Below you'll find the minimum direct gap, electron affinity and ionisation energy of 13 films that contain arsenic. Everything was calculated in GPAW at the LDA level. For the structures, we started from ones relaxed with r2SCAN.

```
crystal            crystal structure    film  minimum direct gap (eV)  electron affinity (eV)  ionisation energy (eV)
TiRhAs(110)             half-Heusler   4.1 Å                      0.5                   4.222                    4.46
Ga2AsN(11-20)                    R3m   7.2 Å                      0.6                   4.636                    5.17
Ga2InSbAs2(11-20)               P3m1   8.5 Å                      0.8                   4.172                    5.00
RbPb2AsBr2(11-20)              P-6m2   8.6 Å                      0.8                   3.629                    4.36
KSnAs(10-10)                  P6_3mc   3.6 Å                      0.9                   3.741                    4.41
Ga3AlAs4(11-20)                 P3m1   6.0 Å                      0.9                   4.599                    5.49
GaInAs2(11-20)                  P3m1   8.3 Å                      1.1                   4.223                    5.34
GaAlAs2(11-20)                  P3m1  16.0 Å                      1.1                   4.083                    5.19
AlGa2As3(100)                   Imm2  10.0 Å                      1.2                   4.507                    5.27
BAs(110)                 zinc blende  22.0 Å                      1.4                   5.079                    5.31
AlAs(001)                       Pa-3  10.4 Å                      1.4                   4.330                    5.61
AlIn2As3(100)                  I-4m2   4.2 Å                      1.5                   3.891                    5.39
MgBe2As2(11-20)                P-3m1   3.8 Å                      2.0                   3.755                    5.67
```

In most cases, a crystal with a higher ionisation energy also has a larger minimum direct gap. Ga3AlAs4(11-20) and AlGa2As3(100) don't follow the trend. The ionisation energy of Ga3AlAs4(11-20) is 5.49 eV, that of AlGa2As3(100) 5.27 eV, yet Ga3AlAs4(11-20) has the smaller minimum direct gap: 0.9 eV against 1.2 eV. MgBe2As2(11-20) has the largest minimum direct gap here, 2.0 eV. At the other end is TiRhAs(110), with 0.5 eV.